## Lattice parameter a, elastic constant C13 and transverse speed of sound of crystals of space group P3m1 that contain nitrogen

The table lists the lattice parameter a, elastic constant C13 and transverse speed of sound of 12 crystals of space group P3m1 that contain nitrogen, calculated with PET-OMAD-S in UPET.

```
crystal      a (Å)  C13 (GPa)  transverse speed of sound (km/s)
TaV5CN5     2.9478      214.2                             4.310
TiMo3CN3    2.8475      195.1                             4.891
Zr2NbCN2    3.2086      176.7                             4.400
Zr2HfC2N    3.2602      138.4                             4.199
Zr3Hf2NbN6  3.1127      136.8                             3.829
Al3Ga2BN6   3.0625      112.0                             4.118
Al6AsPN4    3.2925      109.5                             3.362
Al2Ga3BN6   3.0677      101.5                             3.891
GaIn4As3N8  3.5801       74.5                             2.028
GaBPN       3.1836       53.3                             4.957
Ga2InAs2N   3.8196       46.6                             1.984
HgSnAsN     3.9311       34.5                             1.866
```

On the whole, entries whose elastic constant C13 is higher show a smaller lattice parameter a. Zr2HfC2N runs against this trend: its elastic constant C13 is higher than that of Al2Ga3BN6 (138.4 GPa against 101.5 GPa), yet its lattice parameter a, at 3.2602 Å, is larger than the 3.0677 Å of Al2Ga3BN6.